## Distance to the site's neighbours and change in volume per atom of hafnium-doped crystals

Below are 8 hafnium-doped crystals. For each, distance to the site's neighbours and change in volume per atom were calculated with SG4, using VASP.

```
crystal	crystal structure	defect	mean distance to neighbours (Å)	change in volume (%)
Sc2C	CdI2 type	Hf-doped, cell of 27 atoms	2.20	-0.7
ZrGeO4	I4_1/a	Hf-doped, cell of 24 atoms	2.18	-0.5
Cu2ZnSnSe4	I-42m	Hf-doped, cell of 40 atoms	2.53	-0.3
ZrNi2Si2	I4/mmm	Hf-doped, cell of 25 atoms	2.96	-0.3
Zr5Ga2C3	R-3m	Hf-doped, cell of 30 atoms	2.35	-0.2
TaCo3	Cu3Au type	Hf-doped, cell of 32 atoms	2.57	0.5
Nb3Si	Pm-3n	Hf-doped, cell of 32 atoms	2.97	0.7
TiCo2	cubic Laves	Hf-doped, cell of 24 atoms	2.79	1.3
```

Hf-doped Nb3Si has the largest distance to the site's neighbours in the table, 2.97 Å. The smallest distance to the site's neighbours belongs to Hf-doped ZrGeO4, with 2.18 Å. Where the distance to the site's neighbours is larger, the change in volume per atom is mostly larger too. Hf-doped ZrNi2Si2 does not follow this. Its distance to the site's neighbours is larger than that of Hf-doped TaCo3, 2.96 Å against 2.57 Å. Yet its change in volume per atom is smaller: -0.3 % against 0.5 %. Hf-doped ZrNi2Si2 and Hf-doped Nb3Si almost match in distance to the site's neighbours (2.96 Å, 2.97 Å). In change in volume per atom they differ clearly (-0.3 %, 0.7 %).